Crystals of three elements: mean nearest-neighbour distance, bulk modulus and shear modulus

For 9 crystals of three elements, the table gives mean nearest-neighbour distance, bulk modulus and shear modulus. Everything in it was computed with PBE in the unnamed code. The mean atomic mass doesn't come out of the calculations at all. It is fixed by the formula.

| crystal | structure | mean nearest-neighbour distance (Å) | bulk modulus (GPa) | mean atomic mass (u) | shear modulus (GPa) |
|---|---|---|---|---|---|
| Ta6CN2 | P312 | 2.170 | 279.56 | 125 | 152 |
| ZnAg6Si | Pmm2 | 2.784 | 92.02 | 93 | 27 |
| CrHO2 | Pnma | 1.401 | 136.87 | 21 | 85 |
| YTaO4 | C2/c | 1.971 | 146.28 | 56 | 67 |
| Si14GeC | P-42m | 2.239 | 94.83 | 30 | 66 |
| ZnHg2Te3 | Imm2 | 2.747 | 36.73 | 142 | 15 |
| Ge4SeS7 | R3m | 2.447 | 49.10 | 49 | 30 |
| In4AuPt | R-3m | 2.806 | 68.83 | 142 | 24 |
| MgZn3O4 | P-43m | 1.991 | 125.13 | 36 | 42 |

Crystals with a larger mean nearest-neighbour distance mostly have a lower shear modulus, though not in every case. Ta6CN2 and YTaO4 go against it. The mean nearest-neighbour distance of Ta6CN2 is larger than that of YTaO4 (2.170 Å and 1.971 Å), but the shear modulus of Ta6CN2 is higher: 152 GPa compared with 67 GPa. The mean nearest-neighbour distance ranges from 1.401 Å for CrHO2 up to 2.806 Å for In4AuPt.